This table covers 8 crystals of space group P-3m1. It shows mean nearest-neighbour distance and density. Each value is an LDA result from the unnamed code.

| crystal | mean nearest-neighbour distance (Å) | density (g/cm³) |
|---|---|---|
| AgAu3 | 2.840 | 17.7 |
| Ru2W | 2.576 | 15.1 |
| Y2Se3 | 2.798 | 5.5 |
| InBN2 | 1.589 | 5.2 |
| Cs2PdC2 | 2.178 | 4.9 |
| Rb2PdC2 | 2.118 | 4.1 |
| Na2PdC2 | 1.920 | 3.5 |
| K2PdC2 | 2.061 | 3.1 |

There is a tendency here. Crystals with a larger mean nearest-neighbour distance mostly show a higher density too. One exception is Rb2PdC2 compared with InBN2. The mean nearest-neighbour distance of Rb2PdC2 is larger (2.118 Å against 1.589 Å). Its density, 4.1 g/cm³, is still lower than the 5.2 g/cm³ of InBN2.